For 10 films with (0001) faces, the mean nearest-neighbour distance and surface energy were calculated with SevenNet-0 using SevenNet, and the results are collected in the table below.

| crystal | crystal structure | film | mean nearest-neighbour distance (Å) | surface energy (J/m²) |
|---|---|---|---|---|
| Ag(0001) | hcp | 7.1 Å | 2.94 | 0.737 |
| Si3N4(0001) | P6_3/m | 5.9 Å | 1.66 | 2.637 |
| GeO2(0001) | P3_221 | 5.8 Å | 1.71 | 1.550 |
| TaGe2(0001) | P6_222 | 4.5 Å | 2.68 | 1.088 |
| HfNi3(0001) | P6_3/mmc | 8.6 Å | 2.51 | 1.731 |
| WSi2(0001) | P6_422 | 6.6 Å | 2.53 | 1.230 |
| Y(0001) | hcp | 16.7 Å | 3.56 | 0.547 |
| Ti3Pb(0001) | P6_3/mmc | 9.5 Å | 2.83 | 1.139 |
| LaOF(0001) | R-3m | 6.7 Å | 2.44 | 0.790 |
| Cd(0001) | hcp | 10.6 Å | 3.04 | 0.305 |

In most cases, a larger mean nearest-neighbour distance is accompanied by a lower surface energy. Compared with LaOF(0001), WSi2(0001) has the larger mean nearest-neighbour distance (2.53 Å against 2.44 Å) and nevertheless the higher surface energy (1.230 J/m² against 0.790 J/m²), contrary to the tendency. The surface energy ranges from 0.305 J/m² for Cd(0001) to 2.637 J/m² for Si3N4(0001).